Listed are 11 films that contain phosphorus. For each, band gap, ionisation energy and surface energy were calculated with PBE, using CP2K 2026.2.

\begin{tabular}{lrrrrr}
\hline
crystal & crystal structure & film & band gap (eV) & ionisation energy (eV) & surface energy (J/m²) \\
\hline
ZnGeP2(110) & I-42d & 3.9 Å & 1.3 & 5.855 & 0.596 \\
Al3PN2(110) & Cmc2\_1 & 10.1 Å & 2.3 & 5.817 & 1.261 \\
Al4InAs2P3(11-20) & R3m & 4.0 Å & 2.1 & 5.962 & 0.593 \\
In2PN(11-20) & P3m1 & 7.8 Å & 0.7 & 5.292 & 0.393 \\
GaIn5P6(10-10) & P31m & 6.2 Å & 1.3 & 5.548 & 0.595 \\
Al3AsP2(010) & Imm2 & 11.8 Å & 1.1 & 5.663 & 0.923 \\
GaP(11-20) & R-3m & 5.8 Å & 0.2 & 5.006 & 0.846 \\
BP(110) & zinc blende & 19.2 Å & 0.5 & 5.579 & 1.984 \\
Al2GaP2N(100) & I-4m2 & 7.3 Å & 0.9 & 4.978 & 0.775 \\
Al2AsP(11-20) & R3m & 3.9 Å & 2.2 & 6.042 & 0.644 \\
GaIn2As2P(100) & I-4m2 & 8.4 Å & 0.9 & 4.974 & 0.505 \\
\hline
\end{tabular}

The largest value of ionisation energy belongs to Al2AsP(11-20) (6.042 eV), the smallest to GaIn2As2P(100) (4.974 eV). Crystals with a larger band gap tend to have a higher ionisation energy. Al2GaP2N(100) and BP(110) do not follow this tendency. The band gap of Al2GaP2N(100) is larger (0.9 eV vs. 0.5 eV), yet its ionisation energy is lower than that of BP(110) (4.978 eV vs. 5.579 eV). Mean ionisation energy: 5.127 eV for the 4 crystals that contain gallium, 5.744 eV for the rest.